Calculated transverse speed of sound, shear modulus and mean nearest-neighbour distance of crystals that contain aluminium

This table shows the transverse speed of sound, shear modulus and mean nearest-neighbour distance of 13 crystals that contain aluminium. None of the values is measured: all were calculated in the unnamed code with LDA.

```json
[
  {"crystal": "AlInO3", "structure": "cubic perovskite", "transverse speed of sound (km/s)": 3.805, "shear modulus (GPa)": 94.73, "mean nearest-neighbour distance (Å)": 1.97},
  {"crystal": "Al3Fe5", "structure": "Cmmm", "transverse speed of sound (km/s)": 4.366, "shear modulus (GPa)": 132.11, "mean nearest-neighbour distance (Å)": 2.39},
  {"crystal": "AlGa2InO6", "structure": "R3", "transverse speed of sound (km/s)": 3.952, "shear modulus (GPa)": 100.29, "mean nearest-neighbour distance (Å)": 1.91},
  {"crystal": "AlGa4In3P8", "structure": "R3m", "transverse speed of sound (km/s)": 3.184, "shear modulus (GPa)": 43.90, "mean nearest-neighbour distance (Å)": 2.37},
  {"crystal": "Al4PN3", "structure": "P-43m", "transverse speed of sound (km/s)": 5.309, "shear modulus (GPa)": 85.88, "mean nearest-neighbour distance (Å)": 1.98},
  {"crystal": "Al3Cd", "structure": "P-6m2", "transverse speed of sound (km/s)": 2.282, "shear modulus (GPa)": 24.44, "mean nearest-neighbour distance (Å)": 2.82},
  {"crystal": "AlAs", "structure": "wurtzite", "transverse speed of sound (km/s)": 3.238, "shear modulus (GPa)": 39.79, "mean nearest-neighbour distance (Å)": 2.43},
  {"crystal": "ScAlO3", "structure": "R-3", "transverse speed of sound (km/s)": 5.071, "shear modulus (GPa)": 105.38, "mean nearest-neighbour distance (Å)": 1.90},
  {"crystal": "ScAl2GaO6", "structure": "R3", "transverse speed of sound (km/s)": 4.840, "shear modulus (GPa)": 110.85, "mean nearest-neighbour distance (Å)": 1.88},
  {"crystal": "MnAlNiAu", "structure": "Pmmm", "transverse speed of sound (km/s)": 2.606, "shear modulus (GPa)": 73.81, "mean nearest-neighbour distance (Å)": 2.61},
  {"crystal": "Al2AsP", "structure": "R3m", "transverse speed of sound (km/s)": 3.752, "shear modulus (GPa)": 44.16, "mean nearest-neighbour distance (Å)": 2.37},
  {"crystal": "Al2CoCu", "structure": "Cmmm", "transverse speed of sound (km/s)": 3.806, "shear modulus (GPa)": 77.74, "mean nearest-neighbour distance (Å)": 2.41},
  {"crystal": "ScAlGa2S6", "structure": "R3", "transverse speed of sound (km/s)": 3.098, "shear modulus (GPa)": 35.69, "mean nearest-neighbour distance (Å)": 2.37}
]
```

The shear modulus of Al3Fe5, 132.11 GPa, is the highest in the table, while that of Al3Cd, 24.44 GPa, is the lowest. There is a tendency in the table for the transverse speed of sound to be higher where the shear modulus is higher.

The tendency is not without exceptions. Compare Al3Fe5 with Al4PN3: the shear modulus of Al3Fe5, 132.11 GPa, is higher than the 85.88 GPa of Al4PN3, and yet the transverse speed of sound of Al3Fe5, 4.366 km/s, is lower than that of Al4PN3, 5.309 km/s. The same kind of exception appears for MnAlNiAu and AlAs. Although the shear modulus of MnAlNiAu (73.81 GPa) is higher than that of AlAs (39.79 GPa), the transverse speed of sound of MnAlNiAu (2.606 km/s) is lower than that of AlAs (3.238 km/s).